**The change in volume per atom and substitution energy of tellurium-doped crystals**

The table lists the change in volume per atom and substitution energy of 9 tellurium-doped crystals, calculated with PET-OMat-S in UPET.

<table>
<tr><th>crystal</th><th>crystal structure</th><th>defect</th><th>change in volume (%)</th><th>substitution energy (eV)</th></tr>
<tr><td>In2SbP</td><td>P3m1</td><td>Te-doped, cell of 36 atoms</td><td>0.4</td><td>−0.564</td></tr>
<tr><td>CsBr</td><td>I4/mmm</td><td>Te-doped, −1.5% biaxial strain in the (001) plane, cell of 32 atoms</td><td>0.7</td><td>2.948</td></tr>
<tr><td>SrHBr</td><td>P4/nmm</td><td>Te-doped, cell of 48 atoms</td><td>1.4</td><td>1.834</td></tr>
<tr><td>CaSe</td><td>rock salt</td><td>Te-doped, cell of 32 atoms</td><td>1.4</td><td>0.936</td></tr>
<tr><td>Ag3SBr</td><td>R3</td><td>Te-doped, cell of 35 atoms</td><td>1.7</td><td>−0.009</td></tr>
<tr><td>PtP2</td><td>Pa-3</td><td>Te-doped, cell of 48 atoms</td><td>1.7</td><td>1.564</td></tr>
<tr><td>CdHg2Se2S</td><td>Cmc2_1</td><td>Te-doped, cell of 36 atoms</td><td>1.9</td><td>0.283</td></tr>
<tr><td>In2SbAs</td><td>P-4m2</td><td>Te-doped, cell of 32 atoms</td><td>1.9</td><td>−0.310</td></tr>
<tr><td>Ni3Sn2S2</td><td>R-3m</td><td>Te-doped, cell of 28 atoms</td><td>2.2</td><td>0.985</td></tr>
</table>

No clear relation between substitution energy and change in volume per atom emerges from the table. The substitution energy ranges from −0.564 eV for Te-doped In2SbP to 2.948 eV for Te-doped CsBr. Averaged over the 3 crystals that contain bromine, the substitution energy is 1.591 eV, against 0.482 eV for the rest.

Defect energies are given for neutral defects, with atoms exchanged with the pure elements.